### Computed values of effective hole mass and density in crystals of four elements

The unnamed code was used with PBEsol+U to calculate effective hole mass and density. The calculations cover 11 crystals of four elements. The table below gives the results. The mean atomic mass is not a calculated result. It follows directly from the chemical formula.

| crystal | structure | hole mass (mₑ) | mean atomic mass (u) | density (g/cm³) |
|---|---|---|---|---|
| MgTi2GeO6 | R3 | 4.001 | 28.9 | 4.4 |
| NaLuTi2O6 | Amm2 | 1.471 | 39.0 | 5.6 |
| KLuTi2O6 | Amm2 | 1.411 | 40.6 | 5.8 |
| MgGeSn2O6 | R3 | 1.890 | 43.0 | 5.8 |
| RbLuTi2O6 | Amm2 | 1.433 | 45.2 | 6.3 |
| AlInCdO4 | R3m | 2.585 | 45.5 | 6.2 |
| Mg3Zn2CdSe6 | P31m | 0.340 | 65.8 | 4.3 |
| TiSnPb2O6 | Fm-3m | 0.531 | 67.7 | 8.8 |
| BaSrHf2O6 | Cmmm | 1.245 | 67.8 | 8.0 |
| HfTiPb2O6 | P4mm | 0.524 | 73.7 | 9.1 |
| AlGaCu2Te4 | I-4 | 0.202 | 91.8 | 5.6 |

- The effective hole mass ranges from 0.202 mₑ for AlGaCu2Te4 to 4.001 mₑ for MgTi2GeO6.
- The mean atomic mass and the effective hole mass mostly move in opposite directions. Where the mean atomic mass is higher, the effective hole mass is usually smaller.
- AlInCdO4 and KLuTi2O6 are an example of an exception. Although the mean atomic mass of AlInCdO4 is higher, at 45.5 u against 40.6 u, its effective hole mass is larger, at 2.585 mₑ against 1.411 mₑ.
- The series NaLuTi2O6 1.471 mₑ, KLuTi2O6 1.411 mₑ, RbLuTi2O6 1.433 mₑ replaces one element by the next one down its group. The effective hole mass does not change in one direction along it.